### Overview of crystals that contain lithium with calculated mean nearest-neighbour distance and formation energy

We calculate the mean nearest-neighbour distance and formation energy of 8 crystals that contain lithium with PBEsol, using the unnamed plane-wave code, and collect the values in the table below.

```
crystal,mean nearest-neighbour distance (Å),formation energy (eV/atom)
Li2SiPb (P6_3/mmc),2.80,0.0801
Li2La2GaIn11 (Fmm2),3.11,-0.3170
Li2MgP (Pnma),2.55,-0.4984
LiMoBiO6 (Imma),2.00,-1.4610
NaLi2Lu3Rh3Sb3 (Imm2),2.80,-0.7393
LiNbNCl (P-6m2),2.23,-0.9644
Li2GeSe3 (Cm),2.35,-0.6493
Li3AlGa2O6 (P-31m),2.00,-2.2183
```

Of all entries, Li2SiPb reaches the highest formation energy (0.0801 eV/atom), while Li3AlGa2O6 shows the lowest (-2.2183 eV/atom). Where the formation energy is higher, the mean nearest-neighbour distance is mostly larger too. Li2MgP departs from this tendency: its formation energy is higher than that of NaLi2Lu3Rh3Sb3 (-0.4984 eV/atom against -0.7393 eV/atom), yet its mean nearest-neighbour distance is smaller (2.55 Å against 2.80 Å).